Films that contain oxygen: surface energy, band gap, mean nearest-neighbour distance and electron affinity

This table lists the surface energy, band gap, mean nearest-neighbour distance and electron affinity of 6 films that contain oxygen. All values were calculated with r2SCAN in VASP 6.6.1.

| crystal | crystal structure | film | surface energy (J/m²) | band gap (eV) | mean nearest-neighbour distance (Å) | electron affinity (eV) |
|---|---|---|---|---|---|---|
| Na2SeO4(010) | Fddd | 5.2 Å | 0.331 | 4.54 | 1.848 | 2.688 |
| LaSO(110) | Cmce | 13.4 Å | 0.972 | 2.09 | 2.231 | 1.609 |
| Zn2AgBO4(100) | I-42m | 11.8 Å | 1.524 | 1.05 | 1.705 | 5.580 |
| TaAlO4(110) | I4_1md | 6.9 Å | 1.356 | 3.87 | 1.869 | 4.421 |
| BaO(001) | rock salt | 11.0 Å | 0.380 | 2.47 | 2.582 | 0.693 |
| BaCeO3(001) | Pnma | 9.3 Å | 0.915 | 2.18 | 2.273 | 3.120 |

As a rule, the mean nearest-neighbour distance is smaller where the electron affinity is larger. This is a tendency, not a strict law. TaAlO4(110) and Na2SeO4(010) go against this tendency. TaAlO4(110) has the larger electron affinity of the two (4.421 eV against 2.688 eV), yet its mean nearest-neighbour distance (1.869 Å) is larger than that of Na2SeO4(010) (1.848 Å). Of the crystals listed, BaO(001) has the largest mean nearest-neighbour distance (2.582 Å) and Zn2AgBO4(100) the smallest (1.705 Å).